# Table of formation energy, density and mean nearest-neighbour distance for crystals of two elements

In this exercise we work with 12 crystals of two elements, whose formation energy, density and mean nearest-neighbour distance were computed at the PET-OMat-S level in UPET. Mean atomic masses need no calculation of this kind, since they follow from the formula.

| crystal | structure | formation energy (eV/atom) | density (g/cm³) | mean atomic mass (u) | mean nearest-neighbour distance (Å) |
|---|---|---|---|---|---|
| NaSb | rock salt | 0.2385 | 3.87 | 72 | 3.14 |
| Ge13Sn3 | P3m1 | 0.0409 | 5.13 | 81 | 2.54 |
| Be2B | antifluorite | 0.0456 | 1.99 | 10 | 1.98 |
| Ge7C | P-43m | 0.2939 | 5.27 | 65 | 2.25 |
| Au2Ge | P6_3/mmc | 0.0664 | 13.98 | 156 | 2.77 |
| WMo3 | P4/mmm | -0.0064 | 12.33 | 118 | 2.74 |
| Ge3C | P3m1 | 0.5541 | 5.43 | 57 | 2.14 |
| PdSi | Pnma | -0.5254 | 7.42 | 67 | 2.46 |
| PdSn | Pnma | -0.5223 | 9.39 | 113 | 2.71 |
| Ni7W | Fm-3m | 0.0081 | 10.86 | 74 | 2.52 |
| VCo2 | Immm | -0.0697 | 8.23 | 56 | 2.49 |
| Si5Sn | I-4m2 | 0.0952 | 3.17 | 43 | 2.42 |

Next, set mean atomic mass against mean nearest-neighbour distance. On the whole, the crystals with a higher mean atomic mass are those with a larger mean nearest-neighbour distance. Against the tendency, PdSn combines a higher mean atomic mass than NaSb (113 u against 72 u) with a mean nearest-neighbour distance that is smaller (2.71 Å against 3.14 Å). Ge7C and VCo2 do not follow the tendency either. Here Ge7C has the higher mean atomic mass, at 65 u against 56 u for VCo2, while its mean nearest-neighbour distance is smaller, with 2.25 Å against 2.49 Å. Reading down the column, NaSb has the largest mean nearest-neighbour distance, 3.14 Å, and Be2B the smallest, 1.98 Å.